This table lists the elastic constant C33, Young's modulus and density of 13 crystals of space group R3m. We calculate all values with SevenNet-0 in SevenNet.

```
crystal	C33 (GPa)	Young's modulus (GPa)	density (g/cm³)
ScInSe2	72.0	39.19	5.0
MnInAsSe	70.8	42.67	4.8
In2Cd3O6	158.9	67.21	6.4
Ti2CoRuSb2	149.3	78.37	7.5
Sc3GaInN5	323.8	182.29	5.7
MgZnCd2S4	98.3	52.17	3.9
Al2TeC	29.0	46.82	4.2
CaZrO2F2	167.2	144.08	4.4
ScZnAlO4	272.9	168.60	4.3
YAgTeO	60.2	20.30	6.8
Al2In2BiAs3	76.9	42.43	5.3
GaAlSb2	71.1	44.91	4.7
Si4GeC5	410.8	291.69	3.8
```

The table's highest elastic constant C33 belongs to Si4GeC5 (410.8 GPa), its lowest to Al2TeC (29.0 GPa). The Young's modulus and the elastic constant C33 tend to rise together: a higher Young's modulus usually comes with a higher elastic constant C33. Al2TeC and ScInSe2 run against this tendency: Al2TeC has the higher Young's modulus (46.82 GPa against 39.19 GPa), yet its elastic constant C33 is lower (29.0 GPa against 72.0 GPa).